Calculated values of lattice parameter b and shear modulus across crystals of space group P1

For 10 crystals of space group P1, the table reports the lattice parameter b and shear modulus. All entries come from PBE calculations that we run in the unnamed code.

```
crystal        b (Å)  shear modulus (GPa)
Al2In4SbAs3P2   7.35                   29
Al5InSbAs3P2    7.08                   36
CaAlGa3O7       8.01                   38
YSc2Al2InN6     6.03                   55
ScAlGa6O12      6.39                   55
TiSi2GeN4O2     5.51                   59
Si14Ge4SnC      6.67                   60
Y2TaNbO8        5.22                   75
HfSi4PbN8       5.86                   88
SiGe4SnN8       6.00                   90
```

- With 90 GPa, SiGe4SnN8 reaches the highest shear modulus of the set. Al2In4SbAs3P2 marks the other end with 29 GPa.
- The shear modulus and the lattice parameter b run in opposite directions: where the shear modulus is higher, the lattice parameter b is usually smaller.
- The trend does not hold for Si14Ge4SnC and YSc2Al2InN6. Although the shear modulus of Si14Ge4SnC is higher (60 GPa against 55 GPa), its lattice parameter b is larger (6.67 Å against 6.03 Å).
- The 5 crystals that contain aluminium have a mean shear modulus of 43 GPa, and the remaining ones a mean shear modulus of 74 GPa.